In this round I calculated density and volume per atom for 12 crystals of the CdI2 type using VASP with optB86b-vdW, and I list the values here. The column of mean atomic mass is derived from the formula of each crystal rather than calculated.

```
crystal  mean atomic mass (u)  density (g/cm³)  volume per atom (Å³)
MgI2                       93            4.512                 34.12
FeI2                      103            5.643                 30.37
HfTe2                     145            8.083                 29.70
SnSe2                      92            5.831                 26.26
ZrSe2                      83            5.477                 25.18
PtTe2                     150            9.973                 24.99
PdTe2                     121            8.120                 24.65
SnS2                       61            4.379                 23.11
HfS2                       81            6.098                 22.02
TaSe2                     113            8.593                 21.83
TaS2                       82            7.065                 19.20
PtS2                       86            7.861                 18.25
```

On the whole, a higher mean atomic mass is mostly found in the crystals whose density is higher. The trend fails for HfS2 and MgI2. HfS2 leads in density, 6.098 g/cm³ to 4.512 g/cm³, and yet its mean atomic mass of 81 u is lower than the 93 u of MgI2. I find MgI2 to be the less dense crystal despite its heavier atoms. Each atom takes up more room (34.12 Å³ for MgI2, 22.02 Å³ for HfS2), and because density is the mean atomic mass divided by the volume per atom, the extra room outweighs the extra mass. The same kind of exception appears for TaS2 and FeI2. With 7.065 g/cm³, the density of TaS2 is higher than the 5.643 g/cm³ of FeI2, yet the mean atomic mass of TaS2, 82 u, is lower than that of FeI2, 103 u. Although the atoms of FeI2 are heavier on average than those of TaS2, FeI2 has the lower density. This is because its volume per atom is 30.37 Å³, against 19.20 Å³ for TaS2, and density is mean atomic mass over volume per atom.